## Calculated formation energy, minimum direct gap and mean nearest-neighbour distance of crystals that contain selenium

Formation energy, minimum direct gap and mean nearest-neighbour distance, calculated with r2SCAN in GPAW 26.7.0, for 10 crystals that contain selenium. Values are below.

| crystal | structure | formation energy (eV/atom) | minimum direct gap (eV) | mean nearest-neighbour distance (Å) |
|---|---|---|---|---|
| LiGaSe2 | I-42d | -1.058 | 2.696 | 2.450 |
| ZrZnCu2Se4 | I-42m | -0.772 | 1.005 | 2.448 |
| Zn3PbSe2S2 | Cmm2 | -0.716 | 2.042 | 2.425 |
| Pb4TeSeS2 | Pmmm | -0.585 | 0.389 | 3.053 |
| Zn3Hg3Te5Se | P3m1 | -0.377 | 0.208 | 2.670 |
| Zn2PHSe5 | P-1 | -0.351 | 2.114 | 2.094 |
| Ge2Sn6Te2Se5S | Pm | -0.317 | 1.034 | 2.693 |
| Ge6TeSe5 | C2/m | -0.118 | 0.168 | 2.661 |
| Ge3TeSeS | P3m1 | -0.112 | 0.765 | 2.653 |
| B2Se3 | P3_121 | -0.042 | 2.046 | 1.942 |

Most crystals here follow one pattern. The larger the minimum direct gap, the smaller the mean nearest-neighbour distance. A few break it. One case that does not fit: LiGaSe2 against Zn3PbSe2S2. The minimum direct gap of LiGaSe2 is larger (2.696 eV against 2.042 eV). Its mean nearest-neighbour distance is larger (2.450 Å against 2.425 Å). The mean nearest-neighbour distance of Pb4TeSeS2 is the largest here, 3.053 Å. That of B2Se3 is the smallest, 1.942 Å.